# The effective electron mass, minimum optical phonon frequency and band gap of crystals of space group P-3m1 from calculation

For each of 6 crystals of space group P-3m1, the table gives the effective electron mass, minimum optical phonon frequency and band gap as calculated with r2SCAN in VASP.

```
crystal,electron mass (mₑ),min. optical phonon at Γ (cm⁻¹),band gap (eV)
CsKBr2,0.396,53.6,4.863
BaSr2O3,0.542,67.6,3.174
Ca2MgS3,0.449,128.2,2.970
Ca2MgSe3,0.426,90.6,2.677
Ca2MgTe3,0.395,64.9,2.079
Si5Ge,0.269,62.6,0.547
```

Crystals with a higher minimum optical phonon frequency mostly have a larger effective electron mass as well. Against this trend, Ca2MgS3 has an effective electron mass of 0.449 mₑ, which is smaller than the 0.542 mₑ of BaSr2O3, although its minimum optical phonon frequency of 128.2 cm⁻¹ is higher than the 67.6 cm⁻¹ of BaSr2O3. The mean minimum optical phonon frequency is 94.6 cm⁻¹ for the 3 crystals that contain calcium and 61.3 cm⁻¹ for all other crystals in the table.